## Crystals of three elements: density and mean nearest-neighbour distance

Calculated values (PET-MAD-S 1.6, UPET 0.3.1) of the density and mean nearest-neighbour distance for 17 crystals of three elements follow. Unlike the other columns, the mean atomic mass needs no calculation beyond the formula.

```
crystal   structure  density (g/cm³)  mean atomic mass (u)  mean nearest-neighbour distance (Å)
Pb2TeSe        P3m1            6.372                   155                                 2.99
Na2ClF         R-3m            2.489                    25                                 2.50
InCuTe2        P3m1            5.954                   108                                 2.65
Zn2IBr3       P-6m2            4.560                    83                                 2.57
CaHfN2         R-3m            7.938                    62                                 2.29
Ti2CS      P6_3/mmc            4.645                    35                                 2.25
ScGa3C3       P-6m2            4.879                    41                                 2.02
Cr3Ru3P2         Pm            8.569                    65                                 2.33
AlBN2        Pmn2_1            3.416                    16                                 1.63
AgSbSe2        R-3m            6.730                    97                                 2.87
WMo2N3        P-6m2           11.430                    70                                 2.16
HfTiO4         P2/c            6.328                    48                                 1.95
CuPdO2         R-3m            7.634                    50                                 1.95
K2CO3      P6_3/mcm            2.571                    23                                 1.78
NbPS           Immm            5.299                    52                                 2.47
Zr2AlN     P6_3/mmc            5.647                    56                                 2.45
B3As2N         Imm2            5.043                    33                                 1.76
```

- The largest mean nearest-neighbour distance in the table belongs to Pb2TeSe (2.99 Å), the smallest to AlBN2 (1.63 Å).
- The tendency is clear but not strict: a larger mean nearest-neighbour distance usually means a higher mean atomic mass.
- The tendency fails for Na2ClF and WMo2N3. Although Na2ClF has the larger mean nearest-neighbour distance (2.50 Å against 2.16 Å), its mean atomic mass is lower (25 u against 70 u).